Crystals of the NiAs type: calculated density of states near the Fermi level, lattice parameter c and volume per atom

For 17 crystals of the NiAs type, the density of states near the Fermi level, lattice parameter c and volume per atom were calculated in SIESTA at the WC level and are listed below. The column for mean atomic mass follows from each formula and is not an output of the calculations.

| crystal | DOS within 0.2 eV of the Fermi level (states/eV per atom) | mean atomic mass (u) | c (Å) | volume per atom (Å³) |
|---|---|---|---|---|
| SiC | 0.12 | 20 | 4.7704 | 8.5 |
| CuBi | 0.41 | 136 | 5.0701 | 21.3 |
| CoSe | 1.04 | 69 | 5.1952 | 14.5 |
| NiSe | 0.67 | 69 | 5.1965 | 15.2 |
| PtTe | 0.56 | 161 | 5.5381 | 22.0 |
| MoN | 0.47 | 55 | 5.6568 | 9.9 |
| RhSn | 0.38 | 111 | 5.7052 | 19.2 |
| MnBi | 0.47 | 132 | 5.7066 | 22.5 |
| SiGe | 0.36 | 50 | 5.7928 | 18.1 |
| ZnSe | 0.12 | 72 | 6.0849 | 18.8 |
| TiAs | 0.81 | 61 | 6.1024 | 17.4 |
| TiS | 0.59 | 40 | 6.4231 | 14.5 |
| MoP | 0.43 | 63 | 6.4251 | 14.3 |
| GeSn | 0.47 | 96 | 6.8536 | 24.5 |
| HgTe | 0.35 | 164 | 6.9679 | 26.9 |
| TaAs | 0.30 | 128 | 7.0193 | 17.2 |
| InBi | 0.59 | 162 | 8.0215 | 30.5 |

Of all entries, InBi has the largest volume per atom at 30.5 Å³, while SiC has the smallest at 8.5 Å³. Where mean atomic mass is higher, volume per atom is usually larger too. Against the tendency, CoSe shows a higher mean atomic mass than SiGe (69 u vs. 50 u), while its volume per atom is smaller (14.5 Å³ vs. 18.1 Å³). Likewise, CuBi shows a higher mean atomic mass than GeSn (136 u vs. 96 u), while its volume per atom is smaller (21.3 Å³ vs. 24.5 Å³). Of the crystals in the table, 3 contain bismuth. Their mean volume per atom is 24.8 Å³, compared with 17.2 Å³ for the remainder.